In this section we compare 10 crystals of four elements. With PBE in GPAW 26.7.0, we calculate their density, volume per atom and net spin moment per atom, which the table lists.

| crystal | structure | density (g/cm³) | volume per atom (Å³) | net moment per atom (μB) |
|---|---|---|---|---|
| MnZnAl9Mo | P-6m2 | 4.0 | 16.08 | 0.1 |
| La2AlFeS6 | P4/mmm | 4.6 | 19.99 | 0.3 |
| MnCo2RuGe2 | P-3m1 | 9.1 | 12.69 | 0.8 |
| K2OsBrF5 | I4mm | 3.9 | 21.01 | 0.2 |
| CoNiRh4S8 | F-43m | 5.7 | 16.44 | 0.1 |
| Al3Fe3Se4O4 | R3m | 5.1 | 14.49 | 0.7 |
| Y2MgTiS6 | P-6m2 | 3.1 | 23.48 | 0.0 |
| NaNiCuS2 | P3m1 | 4.1 | 16.93 | 0.2 |
| K2ReI3Cl3 | Fmm2 | 3.9 | 35.83 | 0.3 |
| Ta2NbCo8Mo | P3m1 | 11.2 | 12.62 | 0.5 |

Crystals with a larger volume per atom tend to have a lower density. La2AlFeS6 does not follow this trend. Its volume per atom is larger than that of MnZnAl9Mo (19.99 Å³ against 16.08 Å³), but its density is higher (4.6 g/cm³ against 4.0 g/cm³). The heavier atoms of La2AlFeS6 account for its higher density. They average 55 u, compared with 38 u for MnZnAl9Mo. Because density is mean atomic mass over volume per atom, this outweighs the larger volume per atom of La2AlFeS6. The 3 crystals that contain cobalt have a mean density of 8.7 g/cm³, while the others average 4.1 g/cm³.